Below are the mean nearest-neighbour distance and elastic constant C33 of 10 crystals of space group P-3m1. The calculations used rev-vdW-DF2 as implemented in VASP.

```
crystal    mean nearest-neighbour distance (Å)  C33 (GPa)
Zr2SeS3                                   2.59         39
Zr2TiVS8                                  2.48         42
MgZn3I8                                   2.87         25
SnSeS                                     2.65         28
NiH2O2                                    1.20         68
ZrMo2O8                                   1.79         14
Al2CdSnO6                                 1.93         63
FeH2O2                                    1.21         75
MnH2O2                                    1.22         59
CdH2O2                                    1.25         55
```

The mean nearest-neighbour distance is largest for MgZn3I8, at 2.87 Å, and smallest for NiH2O2, at 1.20 Å. There is a tendency for the mean nearest-neighbour distance to be smaller when the elastic constant C33 is higher. Zr2SeS3 and ZrMo2O8 go against this tendency. Zr2SeS3 has the higher elastic constant C33 (39 GPa against 14 GPa), yet its mean nearest-neighbour distance is larger: 2.59 Å against 1.79 Å.